Table of density, maximum zone-centre phonon frequency without LO shift and mean nearest-neighbour distance for crystals that contain hafnium

I ran rVV10 calculations in the unnamed code for 14 crystals that contain hafnium and collected their density, maximum zone-centre phonon frequency without LO shift and mean nearest-neighbour distance in the table below.

```
crystal     structure  density (g/cm³)  max. phonon at Γ, no LO shift (cm⁻¹)  mean nearest-neighbour distance (Å)
HfSe2        P6_3/mmc            7.234                                 220.0                                 2.73
HfTiO6             Pm            6.026                                 918.2                                 1.81
Hf3TiS8         P-3m1            5.289                                 327.6                                 2.54
HfTiSe2S2        P2/m            5.453                                 310.3                                 2.53
Hf3NbS8         P-3m1            5.581                                 328.9                                 2.54
HfMoS4          P-6m2            5.449                                 406.2                                 2.51
HfSnS4           P2/m            5.042                                 313.8                                 2.58
Hf3TaSe6S2       P2/m            7.180                                 296.2                                 2.62
Hf2TeSe2S        P3m1            7.101                                 280.7                                 2.69
HfS2            Fd-3m            5.778                                 324.2                                 2.57
HfTeS            P3m1            6.975                                 269.0                                 2.72
Hf3SeS5            R3            6.136                                 311.7                                 2.58
HfTiSe6            Pm            6.287                                 296.9                                 2.59
HfIn2Se3       P2_1/m            6.295                                 184.1                                 2.81
```

The data show a positive link between density and mean nearest-neighbour distance, although some crystals may not follow it. An example against the trend: HfTiO6 has a higher density than HfSnS4, 6.026 g/cm³ compared with 5.042 g/cm³, and still a smaller mean nearest-neighbour distance, 1.81 Å compared with 2.58 Å. No crystal in the table exceeds HfSe2 in density (7.234 g/cm³), and none falls below HfSnS4 (5.042 g/cm³). Taking only the 7 crystals that contain selenium, I get a mean density of 6.527 g/cm³, compared with 5.734 g/cm³ for all other entries.